Computed volume per atom, effective electron mass and minimum direct gap of crystals that contain zinc

The following table gives the volume per atom, effective electron mass and minimum direct gap of 13 crystals that contain zinc. The values are results of LDA calculations carried out in CP2K 2026.2.

| crystal | structure | volume per atom (Å³) | electron mass (mₑ) | minimum direct gap (eV) |
|---|---|---|---|---|
| ZnHgS2 | P6_3mc | 21.54 | 0.1 | 0.321 |
| Zn3HgTe4 | Amm2 | 28.91 | 0.1 | 0.661 |
| Zn2HgSeS2 | P3m1 | 21.66 | 0.1 | 0.479 |
| Zn6Te5Se | P3m1 | 26.41 | 0.1 | 0.696 |
| MgZnSe2 | P3m1 | 23.79 | 0.1 | 1.457 |
| Zn5TeSeS3 | Imm2 | 20.90 | 0.1 | 1.111 |
| ZnS | zinc blende | 18.71 | 0.2 | 2.062 |
| Zn5Ge3O8 | Cm | 12.10 | 0.2 | 0.560 |
| Zn5PbSe3S3 | Cm | 22.13 | 0.2 | 1.475 |
| Ca3ZnO4 | Pm-3m | 12.32 | 0.2 | 1.234 |
| Mg3ZnS4 | R-3m | 16.80 | 0.3 | 1.821 |
| Zn2Al3GaO8 | Cm | 9.81 | 0.3 | 2.399 |
| ZnSiO3 | R32 | 8.68 | 0.3 | 3.877 |

Sorting the table by effective electron mass shows the minimum direct gap increasing for the most part. A departure from this is found for Zn5Ge3O8 and MgZnSe2. Although the effective electron mass of Zn5Ge3O8 is larger (0.2 mₑ versus 0.1 mₑ), its minimum direct gap is smaller (0.560 eV versus 1.457 eV). ZnSiO3 shows the largest minimum direct gap in the table (3.877 eV), ZnHgS2 the smallest (0.321 eV). The 3 crystals that contain mercury have a mean minimum direct gap of 0.487 eV, the remainder one of 1.669 eV.